The minimum optical phonon frequency, maximum zone-centre phonon frequency without LO shift and formation energy shown in the table for 8 crystals of three elements are not measured but computed, using r2SCAN+rVV10 as implemented in VASP 6.6.1. While the other values are calculated, the mean atomic mass simply follows from the chemical formula of each crystal.

```
crystal  structure  min. optical phonon at Γ (cm⁻¹)  mean atomic mass (u)  max. phonon at Γ, no LO shift (cm⁻¹)  formation energy (eV/atom)
NiH2O2       P-3m1                            332.3                  18.5                                  3752                      −1.147
TiMoTe4      P-6m2                             22.4                 109.0                                   296                      −0.496
Pb2SeS      P4/nmm                             15.5                 131.4                                   185                      −0.690
GaInSb2       P3m1                             29.4                 107.0                                   211                      −0.164
ScInN2      P4/mmm                            169.8                  46.9                                   529                      −1.105
SiHCl2      P2_1/c                             34.9                  25.0                                  2267                      −0.902
MgSn3O4       P4mm                             33.8                  55.6                                   660                      −1.708
W2TeSe3       P3m1                             21.5                 122.0                                   302                      −0.451
```

The two ends of the table in formation energy are GaInSb2, with −0.164 eV/atom, and MgSn3O4, with −1.708 eV/atom, the former having the highest formation energy and the latter the lowest formation energy. The table suggests that the maximum zone-centre phonon frequency without LO shift runs against the formation energy, so that a higher formation energy generally goes along with a lower maximum zone-centre phonon frequency without LO shift. Compare W2TeSe3 with Pb2SeS: W2TeSe3 has the higher formation energy, −0.451 eV/atom against −0.690 eV/atom, while its maximum zone-centre phonon frequency without LO shift of 302 cm⁻¹ is higher than the 185 cm⁻¹ of Pb2SeS.